## Calculated density and volume per atom of crystals with the rock-salt structure

Given: the density and volume per atom of 10 crystals with the rock-salt structure, as calculated with PBEsol+D3 in VASP 6.6.1. Unlike the other columns, the mean atomic mass comes from the formula, not from the calculations.

```
crystal  density (g/cm³)  mean atomic mass (u)  volume per atom (Å³)
CsI                  3.8                   130                  56.2
BaS                  4.4                    85                  31.6
YSb                  6.2                   105                  28.2
LaTe                 6.9                   133                  32.0
NiO                  7.2                    37                   8.6
NbC                  8.0                    52                  10.8
PbTe                 8.5                   167                  32.8
PbSe                 8.5                   143                  27.9
TlS                  8.5                   118                  23.0
HfC                 13.1                    95                  12.0
```

Of these, CsI has the largest volume per atom (56.2 Å³) and NiO the smallest volume per atom (8.6 Å³). Where the volume per atom is larger, the mean atomic mass tends to be higher as well. An exception: BaS has a larger volume per atom than TlS (31.6 Å³ against 23.0 Å³), and still its mean atomic mass of 85 u is lower than that of TlS, 118 u.